**Calculated values: density and volume per atom of crystals that contain platinum**

For 11 crystals that contain platinum I calculated density and volume per atom with PBE. The runs were done in VASP, and the results are in the table. The average atomic mass column is taken from the chemical formula, not computed.

```
crystal,structure,density (g/cm³),volume per atom (Å³),mean atomic mass (u)
PtICl,P2_1/m,7.02,28.2,119.1
Hf3PtBi,Pm-3m,11.82,26.4,187.9
PtSn2,fluorite,10.22,23.4,144.2
Ti3PtGe,Pm-3m,6.27,21.8,82.3
TlPt2,Pmn2_1,15.40,21.4,198.2
PtMo2Te2,P4/mbm,10.94,19.5,128.4
Pt2I,I4/mmm,14.94,19.2,172.4
PtGe3,Cu3Au type,9.60,17.9,103.2
PtGe,I4/mmm,12.58,17.7,133.9
Pt3S,Cu3Au type,16.31,15.7,154.3
Ni2Pt,CdI2 type,13.51,12.8,104.2
```

Density ranges from 6.27 g/cm³ for Ti3PtGe to 16.31 g/cm³ for Pt3S. Mean atomic mass tends to follow density: the entries with a higher density mostly show a higher mean atomic mass. Ni2Pt goes against this: its density is higher than that of PtSn2 (13.51 g/cm³ against 10.22 g/cm³), yet its mean atomic mass is lower (104.2 u against 144.2 u). Although the atoms of PtSn2 are heavier than those of Ni2Pt, they occupy more space (23.4 Å³ per atom against 12.8 Å³). Since density is mean atomic mass divided by volume per atom, the larger volume gives PtSn2 the lower density. The 3 crystals that contain germanium have a mean density of 9.48 g/cm³, the rest a mean of 12.52 g/cm³.